Volume per atom and density of crystals that contain silicon

The table below gives the calculated volume per atom and density of 14 crystals that contain silicon, obtained with PBE in VASP. The mean atomic mass column is derived from the formula and is not a result of the runs.

| crystal | structure | volume per atom (Å³) | density (g/cm³) | mean atomic mass (u) |
|---|---|---|---|---|
| SiBi2Te5 | P-3m1 | 32.0 | 7.02 | 135.51 |
| Si2Sn5 | P-62m | 39.1 | 3.94 | 92.82 |
| SiTe4H | P4/mmm | 29.6 | 5.04 | 89.92 |
| Y3Si2F | R-3m | 27.7 | 3.41 | 56.98 |
| NiSi | P4/mmm | 11.4 | 6.33 | 43.39 |
| PrBe3Si | I4mm | 14.7 | 4.43 | 39.21 |
| Si3P4 | I-43d | 18.8 | 2.62 | 29.74 |
| Si2P | P6/mmm | 15.8 | 3.05 | 29.05 |
| Si4P | Pm-3m | 19.5 | 2.44 | 28.66 |
| Al2Si | I4/mmm | 16.0 | 2.83 | 27.35 |
| Si3B | Pm-3n | 12.6 | 3.13 | 23.77 |
| SiF | rock salt | 15.8 | 2.47 | 23.54 |
| Si2C | rutile | 12.2 | 3.10 | 22.73 |
| SiC2 | R-3m | 8.9 | 3.23 | 17.37 |

In most cases a crystal with a higher mean atomic mass also has a larger volume per atom. Not every pair fits. NiSi has a mean atomic mass of 43.39 u and Al2Si one of 27.35 u, yet the volume per atom of NiSi (11.4 Å³) is smaller than that of Al2Si (16.0 Å³). The volume per atom ranges from 8.9 Å³ for SiC2 to 39.1 Å³ for Si2Sn5.